**Calculated maximum lasting d-shell moment and quasiparticle mass enhancement of crystals of space group P6_3/mmc**

For 12 crystals of space group P6_3/mmc, the maximum lasting d-shell moment and quasiparticle mass enhancement were calculated with PBEsol+DMFT using w2dynamics. The results are given below. All structures were relaxed with PBEsol before these calculations. DMFT describes the paramagnet at 600 K. No calculation is involved in the mean atomic mass, which is determined by the formula.

\begin{tabular}{lrrr}
\hline
crystal & max. lasting moment of a d shell (μB) & mean atomic mass (u) & mass enhancement \\
\hline
GaFe3 & 1.481 & 59.31 & 3.80 \\
Mn3Ga & 1.476 & 58.63 & 3.37 \\
Mn3Si & 1.157 & 48.22 & 2.61 \\
MnCrGe & 1.068 & 59.85 & 2.11 \\
VCuO2 & 0.736 & 36.62 & 1.97 \\
CsNbCl3 & 0.413 & 66.43 & 1.41 \\
Mn3Ir & 0.365 & 89.26 & 1.45 \\
CoCN2 & 0.288 & 24.74 & 1.59 \\
Mn3Pt & 0.254 & 89.97 & 1.44 \\
MnAl2Si & 0.246 & 34.25 & 1.26 \\
InNi3 & 0.177 & 72.72 & 1.84 \\
PdCN2 & 0.166 & 36.61 & 1.24 \\
\hline
\end{tabular}

The maximum lasting d-shell moment is mostly larger where the quasiparticle mass enhancement is larger, though not in every case. InNi3 and CsNbCl3 run against this tendency: InNi3 has the larger quasiparticle mass enhancement (1.84 against 1.41), yet its maximum lasting d-shell moment is smaller (0.177 μB against 0.413 μB). Of the crystals listed, GaFe3 has the largest quasiparticle mass enhancement (3.80) and PdCN2 the smallest quasiparticle mass enhancement (1.24).